Shear modulus and Debye temperature across crystals that contain arsenic

Calculations with MACE-MPA-0 in MACE gave the shear modulus and Debye temperature listed here. The table holds 14 crystals that contain arsenic.

```
crystal               shear modulus (GPa)  elastic Debye temperature (K)
Mg2Sb3AsO12 (Cmm2)                  98.11                            618
GaBAsP (R3m)                        47.92                            419
Ga3AsP2 (P3m1)                      41.28                            364
AlGa3In2AsP5 (Cm)                   35.74                            342
Al4Ga2SbAs4P (C222)                 34.92                            339
Li3InMo2As2O14 (P-1)                33.57                            403
GaAs (zinc blende)                  33.23                            296
GaIn3As2N2 (P3m1)                   31.33                            279
Al3AsP2O12 (C2)                     29.68                            448
Al2SbAs (P-4m2)                     28.29                            299
Al2Ga2In2SbAs5 (C2)                 26.59                            263
Ga6Sb5As (Cm)                       25.85                            239
InAsO3 (R3m)                        24.29                            295
ZnIrAs2 (R3m)                        7.31                            118
```

Compare shear modulus and Debye temperature. In most cases, the crystal with the higher shear modulus also has the higher Debye temperature. Compare AlGa3In2AsP5 with Al3AsP2O12. AlGa3In2AsP5 has the higher shear modulus: 35.74 GPa against 29.68 GPa. Its Debye temperature is lower, though: 342 K against 448 K. The highest shear modulus in the table belongs to Mg2Sb3AsO12. The lowest belongs to ZnIrAs2.